## Gap between filled and empty levels, defect formation energy and maximum shift of a host atom calculated for point defects in crystals that contain scandium

The following table gives gap between filled and empty levels, defect formation energy and maximum shift of a host atom for 6 point defects in crystals that contain scandium. The values were obtained with PBEsol, as implemented in GPAW.

```
crystal	crystal structure	defect	gap between filled and empty levels (eV)	defect formation energy (eV)	max. shift of a host atom (Å)
ScAlIn2N4	Cmmm	N interstitial, cell of 33 atoms	0.000	2.88	0.488
ScZnInO4	R3m	Zn vacancy, cell of 27 atoms	0.053	5.86	0.293
ScSbTe2Se	–	Sb-on-Sc antisite, sheet, cell of 35 atoms	0.956	2.48	0.171
ScAl2InO6	R3	In-on-Sc antisite, cell of 40 atoms	3.433	4.96	0.070
ScAlAsP	Pmn2_1	As-on-Al antisite, cell of 32 atoms	0.048	1.29	0.166
MgScSe2I	I-4m2	I vacancy, cell of 24 atoms	0.000	3.07	0.217
```

Crystals with a larger gap between filled and empty levels mostly have a smaller maximum shift of a host atom. The tendency fails for the Zn vacancy in ScZnInO4 and the As-on-Al antisite in ScAlAsP. Although the Zn vacancy in ScZnInO4 has the larger gap between filled and empty levels, 0.053 eV against 0.048 eV, its maximum shift of a host atom of 0.293 Å is larger than the 0.166 Å of the As-on-Al antisite in ScAlAsP.